Results for crystals of space group Pmmm: Debye temperature and volume per atom

The values of Debye temperature and volume per atom shown here for 12 crystals of space group Pmmm were obtained from calculations with PET-OMat-S, run in UPET.

<table>
<tr><th>crystal</th><th>elastic Debye temperature (K)</th><th>volume per atom (Å³)</th></tr>
<tr><td>CuRh3</td><td>411</td><td>13.573</td></tr>
<tr><td>NiCuAgSn</td><td>257</td><td>15.364</td></tr>
<tr><td>Nd2Zn3Tl3</td><td>175</td><td>24.576</td></tr>
<tr><td>HfSi2GeO8</td><td>697</td><td>9.764</td></tr>
<tr><td>CdPb3Te3Se</td><td>165</td><td>32.397</td></tr>
<tr><td>TiCrCN</td><td>758</td><td>9.513</td></tr>
<tr><td>Ta2AlIr</td><td>316</td><td>16.294</td></tr>
<tr><td>CoCu3</td><td>375</td><td>11.581</td></tr>
<tr><td>Fe2CoPd</td><td>337</td><td>12.754</td></tr>
<tr><td>CuAgPdSn</td><td>231</td><td>16.690</td></tr>
<tr><td>Mn2Ni5Pt</td><td>431</td><td>11.931</td></tr>
<tr><td>Mg2Cd2Te3Se</td><td>240</td><td>26.601</td></tr>
</table>

Among these crystals, TiCrCN has the highest Debye temperature, 758 K, and CdPb3Te3Se has the lowest, 165 K. As a rule, though not without exceptions, the volume per atom is smaller for crystals whose Debye temperature is higher. The comparison of CuRh3 with CoCu3 runs against the tendency: the Debye temperature of CuRh3 is higher (411 K against 375 K), whereas its volume per atom is larger (13.573 Å³ against 11.581 Å³).